## Screening crystals that contain tellurium by formation energy and minimum optical phonon frequency

The table below lists the formation energy and minimum optical phonon frequency of 10 crystals that contain tellurium, calculated with PBE+D3(BJ) in CP2K 2026.2. The mean atomic mass column needs no calculation, since it is fixed by the formula of each crystal.

| crystal | formation energy (eV/atom) | min. optical phonon at Γ (cm⁻¹) | mean atomic mass (u) |
|---|---|---|---|
| GaInTe2 (P6_3mc) | -0.38 | -40 | 110 |
| BiSbTe2Se (P2/m) | -0.24 | 46 | 133 |
| GaInTeSe (P-6m2) | -0.37 | -55 | 98 |
| SnTeO4 (Cmmm) | -1.09 | 84 | 52 |
| Bi2Sb2Te3Se3 (Pm) | -0.27 | 44 | 128 |
| Cd4TeSeS2 (Pm) | -0.53 | 25 | 90 |
| K8Te3Se (Pm-3m) | -1.04 | 57 | 65 |
| CdHgTeSe (R3m) | -0.28 | 20 | 130 |
| ZnCdTeSe (Pmm2) | -0.53 | -75 | 96 |
| BiSbTe2Se (R3m) | -0.25 | 47 | 133 |

The minimum optical phonon frequency ranges from -75 cm⁻¹ for ZnCdTeSe to 84 cm⁻¹ for SnTeO4. The mean atomic mass and the minimum optical phonon frequency appear to vary independently here.

In the phonon table, any negative frequency should be taken as an imaginary one. A structure with imaginary frequencies is not stable in the form that was computed.